# Change in volume per atom and distance to the site's neighbours of boron-doped crystals

Each row is one of 12 boron-doped crystals, with its calculated change in volume per atom and distance to the site's neighbours. The method was PBEsol, and the program was the unnamed code.

| crystal | crystal structure | defect | change in volume (%) | mean distance to neighbours (Å) |
|---|---|---|---|---|
| Si3Ge | P-4m2 | B-doped, cell of 32 atoms | −2.963 | 2.058 |
| Mg2ZnCdO4 | Pmm2 | B-doped, cell of 32 atoms | 1.340 | 1.884 |
| BaO2 | I4/mmm | B-doped, cell of 24 atoms | 3.431 | 1.287 |
| HfNbAlC | P-3m1 | B-doped, cell of 32 atoms | 0.953 | 2.263 |
| LiNbO3 | R3c | B-doped, cell of 40 atoms | −1.407 | 2.154 |
| Ge | P6_3/mmc | B-doped, cell of 48 atoms | −2.763 | 2.126 |
| Ti4NbAl2C3 | R3m | B-doped, cell of 40 atoms | 0.616 | 2.181 |
| HgTe | zinc blende | B-doped, cell of 32 atoms | −2.990 | 2.326 |
| InAs | zinc blende | B-doped, cell of 32 atoms | −4.268 | 2.150 |
| La3GaO | Pm-3m | B-doped, cell of 40 atoms | 2.436 | 2.528 |
| In2Ge2O7 | C2/m | B-doped, cell of 33 atoms | −4.096 | 1.490 |
| ZrHfC2 | R-3m | B-doped, cell of 64 atoms | 0.272 | 2.357 |

The distance to the site's neighbours of B-doped La3GaO is the largest here, at 2.528 Å. That of B-doped BaO2 is the smallest, at 1.287 Å. No clear link between distance to the site's neighbours and change in volume per atom appears here. B-doped Ti4NbAl2C3 and B-doped InAs match in distance to the site's neighbours (2.181 Å, 2.150 Å) but not in change in volume per atom (0.616 %, −4.268 %).